This table brings together the distance to the site's neighbours and change in volume per atom of 10 point defects in crystals that contain indium. The numbers come from calculations with SevenNet-l3i5 in SevenNet 0.13.0.

```
crystal	crystal structure	defect	mean distance to neighbours (Å)	change in volume (%)
Ga3In2Sb2As3	R3m	Ge-doped, cell of 30 atoms	2.58	-1.57
AlIn2Sb2As	P3m1	12.5% Mg	2.71	-0.64
MgZn2In2O6	R3m	5.56% N	2.05	-0.47
YSc2InN4	P4/mmm	C-doped, cell of 32 atoms	2.33	0.26
GaInS3	R32	12.5% Ge	2.50	0.32
Al4In4SbAs7	Pm	Se-doped, cell of 32 atoms	2.71	0.39
Al3InN4	P-43m	Sn-doped, cell of 32 atoms	2.10	0.42
AlIn3N4	P3m1	Zn-doped, cell of 32 atoms	2.17	0.98
In8Sb3As2P3	Pm	6.25% Pb	2.87	1.02
Sc7InN8	P2/m	14.3% Zr	2.27	1.10
```

The largest distance to the site's neighbours belongs to In8Sb3As2P3 with 6.25% Pb and the smallest distance to the site's neighbours to MgZn2In2O6 with 5.56% N, with 2.87 Å and 2.05 Å respectively. In this table, the distance to the site's neighbours and the change in volume per atom show no clear relation to each other. Of all the crystals, 4 contain antimony. Their mean distance to the site's neighbours is 2.72 Å, against 2.24 Å for the remaining ones.